Each of the 14 elemental crystals in this table has its mean nearest-neighbour distance, elastic constant C44 and elastic constant C12 from a vdW-DF-cx calculation run in SIESTA.

```
crystal  structure  mean nearest-neighbour distance (Å)  C44 (GPa)  C12 (GPa)
Sn           Pm-3m                               3.0685       4.52         18
In             bcc                               3.2658       8.70         38
Sn        P6_3/mmc                               2.8527      17.03         29
Al             fcc                               2.8520      34.61         65
Si        P6_3/mmc                               2.3698      44.56         52
Ti             bcc                               2.7942      44.94        122
Ti             fcc                               2.8778      63.56        106
Au             fcc                               2.8989      63.76        177
Ag             bcc                               2.8136      72.94        114
Au             bcc                               2.8334      76.52        162
Cu             fcc                               2.5323     104.48        151
W              bcc                               2.7429     155.62        220
Co             fcc                               2.4596     169.26        197
Ir             fcc                               2.7177     275.72        263
```

Where the mean nearest-neighbour distance is larger, the elastic constant C44 is usually lower. The rule does not hold for every pair. Au (bcc) has a larger mean nearest-neighbour distance than Si (2.8334 Å against 2.3698 Å), yet a higher elastic constant C44 (76.52 GPa against 44.56 GPa).

Comparing Au (fcc) with Al gives one more exception. The larger mean nearest-neighbour distance belongs to Au (fcc), at 2.8989 Å against 2.8520 Å, but its elastic constant C44 of 63.76 GPa is still higher than the 34.61 GPa of Al. W and Ir have nearly the same mean nearest-neighbour distance, 2.7429 Å and 2.7177 Å, yet their elastic constants C44 differ clearly: 155.62 GPa against 275.72 GPa. The largest mean nearest-neighbour distance in the table belongs to In, at 3.2658 Å, and the smallest mean nearest-neighbour distance to Si, at 2.3698 Å.